The mean nearest-neighbour distance, surface energy and work function of films that contain titanium

Calculations with PBEsol, carried out in VASP 6.6.1, give the mean nearest-neighbour distance, surface energy and work function of the 10 films that contain titanium listed below.

| crystal | crystal structure | film | mean nearest-neighbour distance (Å) | surface energy (J/m²) | work function (eV) |
|---|---|---|---|---|---|
| MgTiNi2Bi2(11-20) | R3m | 6.4 Å | 2.5161 | 1.2 | 4.3 |
| ZrTiNbN3(110) | I4mm | 4.4 Å | 2.1082 | 1.4 | 3.0 |
| TiGeSb(100) | P4/nmm | 9.2 Å | 2.6961 | 1.5 | 4.3 |
| TiMoN2(11-20) | P-6m2 | 5.2 Å | 1.9635 | 1.7 | 3.3 |
| TiCoCu2(110) | P4mm | 8.6 Å | 2.3681 | 1.7 | 4.6 |
| TiAl3NiPt(010) | Amm2 | 7.8 Å | 2.5822 | 1.9 | 4.5 |
| Hf3Ti2C5(010) | Immm | 9.0 Å | 2.1872 | 1.9 | 4.2 |
| Ti2O3(001) | Pnma | 8.1 Å | 1.9553 | 2.1 | 3.5 |
| TiNiSn(110) | half-Heusler | 10.4 Å | 2.4757 | 2.1 | 4.4 |
| Ti4CN3(11-20) | R-3m | 7.5 Å | 2.0217 | 3.2 | 3.4 |

Where the work function is larger, the mean nearest-neighbour distance is mostly larger too. An exception to the tendency is found in TiCoCu2(110) and TiGeSb(100), where the work function is larger for TiCoCu2(110) (4.6 eV versus 4.3 eV) while the mean nearest-neighbour distance of TiCoCu2(110) is smaller (2.3681 Å versus 2.6961 Å). Further, the mean nearest-neighbour distance of Ti2O3(001) (1.9553 Å) is smaller than that of ZrTiNbN3(110) (2.1082 Å), even though Ti2O3(001) has the larger work function of the two, with 3.5 eV against 3.0 eV. The 3 crystals that contain nitrogen have a mean work function of 3.2 eV, the others one of 4.3 eV. With 4.6 eV, TiCoCu2(110) shows the largest work function of the set, whereas ZrTiNbN3(110), at 3.0 eV, shows the smallest work function.